### Table of mean nearest-neighbour distance, density and formation energy for crystals of space group Pmm2

For 9 crystals of space group Pmm2, the mean nearest-neighbour distance, density and formation energy were calculated with PET-MAD-S 1.6 in UPET. The results are listed in the table below. The mean atomic masses are determined by the formulas, not by the calculations.

| crystal | mean nearest-neighbour distance (Å) | density (g/cm³) | mean atomic mass (u) | formation energy (eV/atom) |
|---|---|---|---|---|
| Al2In2Sb2AsP | 2.5557 | 4.7 | 79 | -0.3262 |
| Zn3Cd3SeS5 | 2.5698 | 5.7 | 64 | -0.6815 |
| CsInTeSe | 2.8891 | 4.4 | 114 | -0.8642 |
| BeCdSeS | 2.2885 | 4.6 | 58 | -0.8663 |
| TaV3Si3Ge | 2.4588 | 7.3 | 61 | -0.1845 |
| Al3Ag5Sb4 | 2.8691 | 7.3 | 92 | 0.1842 |
| Cu3Au | 2.5784 | 12.2 | 97 | 0.0224 |
| KNaAgI3 | 3.0573 | 3.9 | 92 | -1.2377 |
| GaIn3As4 | 2.5515 | 5.5 | 89 | -0.3847 |

Sorted by mean atomic mass, the crystals fall roughly into the same order by mean nearest-neighbour distance. A higher mean atomic mass usually comes with a larger mean nearest-neighbour distance. Compare GaIn3As4 (mean atomic mass 89 u, mean nearest-neighbour distance 2.5515 Å) with Zn3Cd3SeS5 (mean atomic mass 64 u, mean nearest-neighbour distance 2.5698 Å). The mean atomic mass is higher for GaIn3As4, but the mean nearest-neighbour distance is smaller, contrary to the tendency. The mean nearest-neighbour distance ranges from 2.2885 Å for BeCdSeS to 3.0573 Å for KNaAgI3.